### Data brief: formation energy and entropy at 298 K of crystals of four elements

Below are 9 crystals of four elements with their formation energy and entropy at 298 K. All values were calculated with PBEsol using VASP.

| crystal | structure | formation energy (eV/atom) | entropy at 298 K (J/(K·mol of atoms)) |
|---|---|---|---|
| ZnCu2GeSe4 | I-42m | -0.3380 | 37 |
| SrAlGeH | P3m1 | -0.5460 | 26 |
| SrW2PbO8 | I-4 | -2.3291 | 26 |
| Cs3RbPd2C4 | Cm | 0.0545 | 38 |
| SrCaPd4P4 | Cmmm | -0.9023 | 33 |
| GaTlAsP | R3m | -0.0520 | 36 |
| YScAlN3 | P3m1 | -1.6343 | 17 |
| Ba2Mg4SbAs3 | Cm | -0.8990 | 36 |
| In3SbAsP | Cm | -0.1368 | 39 |

Where the formation energy is higher, the entropy at 298 K is mostly higher too. SrAlGeH and SrCaPd4P4 run against this: SrAlGeH has the higher formation energy (-0.5460 eV/atom against -0.9023 eV/atom), yet its entropy at 298 K is lower, 26 J/(K·mol of atoms) against 33 J/(K·mol of atoms). The mean entropy at 298 K is 37 J/(K·mol of atoms) over the 3 crystals that contain arsenic and 30 J/(K·mol of atoms) over the remainder. In3SbAsP has the highest entropy at 298 K (39 J/(K·mol of atoms)), while YScAlN3 has the lowest entropy at 298 K (17 J/(K·mol of atoms)).